Crystals of space group R3 that contain oxygen, calculated birefringence, band gap, static permittivity and refractive index

The birefringence, band gap, static permittivity and refractive index below were calculated for 13 crystals of space group R3 that contain oxygen with r2SCAN, using the unnamed code.

| crystal | birefringence, extraordinary less ordinary index | band gap (eV) | static relative permittivity | long-wavelength refractive index |
|---|---|---|---|---|
| ScIn3O6 | -0.0611 | 2.8 | 13.61 | 2.09 |
| Lu2MgHfO6 | -0.0515 | 5.2 | 14.27 | 1.97 |
| CaMgSn2O6 | -0.0998 | 3.5 | 10.29 | 1.90 |
| Y3AlO6 | -0.0524 | 5.2 | 15.80 | 1.97 |
| YAl3O6 | -0.0393 | 5.9 | 13.44 | 1.87 |
| Cd2SiGeO6 | 0.0484 | 2.7 | 12.15 | 2.00 |
| MgHfAl2O6 | -0.0441 | 5.9 | 12.55 | 1.88 |
| GaIn3O6 | -0.0522 | 2.0 | 13.05 | 2.10 |
| NaZr2BiO6 | -0.0995 | 3.7 | 34.12 | 2.18 |
| Sc2GaInO6 | -0.0529 | 4.0 | 16.37 | 2.08 |
| SrCaTi2O6 | -0.2174 | 4.1 | 17.32 | 2.08 |
| LiTa2AgO6 | -0.0245 | 2.8 | 53.02 | 2.27 |
| MgSc2HfO6 | -0.0623 | 5.1 | 16.55 | 2.02 |

By and large, the crystals with the higher refractive index are those with the smaller band gap. Against this tendency, the refractive index of NaZr2BiO6 exceeds that of Cd2SiGeO6 (2.18 against 2.00), while its band gap is larger: 3.7 eV against 2.7 eV. The tendency also fails for MgSc2HfO6 and CaMgSn2O6. Although the refractive index of MgSc2HfO6 is higher (2.02 against 1.90), its band gap is larger (5.1 eV against 3.5 eV).